Crystals of space group P-3m1 that contain sulfur: elastic constant C11, Poisson's ratio and volume per atom

The table lists the elastic constant C11, Poisson's ratio and volume per atom of 10 crystals of space group P-3m1 that contain sulfur, calculated with PET-OMat-S+D3(BJ) in UPET 0.3.1.

| crystal | C11 (GPa) | Poisson's ratio | volume per atom (Å³) |
|---|---|---|---|
| In2Se2S | 95.4 | 0.299 | 24.39 |
| SnSeS | 103.8 | 0.251 | 24.08 |
| In2S3 | 114.3 | 0.272 | 22.29 |
| Sc2Zn2S5 | 124.0 | 0.264 | 18.54 |
| Hf5Se2S8 | 133.9 | 0.220 | 22.04 |
| HfSnS4 | 142.0 | 0.236 | 22.07 |
| PtSn2S6 | 152.3 | 0.239 | 20.67 |
| Ga2S3 | 153.4 | 0.251 | 18.72 |
| Al2S3 | 164.3 | 0.257 | 18.05 |
| Si2SeS3 | 183.4 | 0.278 | 18.95 |

Elastic constant C11 and volume per atom are negatively correlated in this set: crystals whose elastic constant C11 is higher mostly have a smaller volume per atom. PtSn2S6 and Sc2Zn2S5 run counter to this tendency. With 152.3 GPa, PtSn2S6 has a higher elastic constant C11 than Sc2Zn2S5 with 124.0 GPa, but a larger volume per atom: 20.67 Å³ compared with 18.54 Å³. Descending the group gives Al2S3 164.3 GPa, Ga2S3 153.4 GPa, In2S3 114.3 GPa, that is, an elastic constant C11 that diminishes with every step. Among these crystals, Si2SeS3 has the highest elastic constant C11 (183.4 GPa) and In2Se2S the lowest elastic constant C11 (95.4 GPa).